Crystals with the zinc-blende structure: calculated elastic constant C11 and effective hole mass

Below are 10 crystals with the zinc-blende structure with their elastic constant C11 and effective hole mass, as calculated using Quantum ESPRESSO with PBEsol.

```
crystal  C11 (GPa)  hole mass (mₑ)
BAs          277.1            0.23
GaN          269.8            0.35
TiC          194.8            0.82
ZnO          171.9            0.35
BeS          160.3            0.45
BeSe         131.6            0.35
GaAs         110.5            0.06
AlAs         108.4            0.23
ZnTe          72.9            0.18
CuBr          64.3            0.36
```

Effective hole mass ranges from 0.06 mₑ for GaAs up to 0.82 mₑ for TiC. Effective hole mass and elastic constant C11 do not appear to be related in any clear way here. For the 3 entries that contain arsenic, the mean effective hole mass comes to 0.17 mₑ. For the rest it is 0.41 mₑ.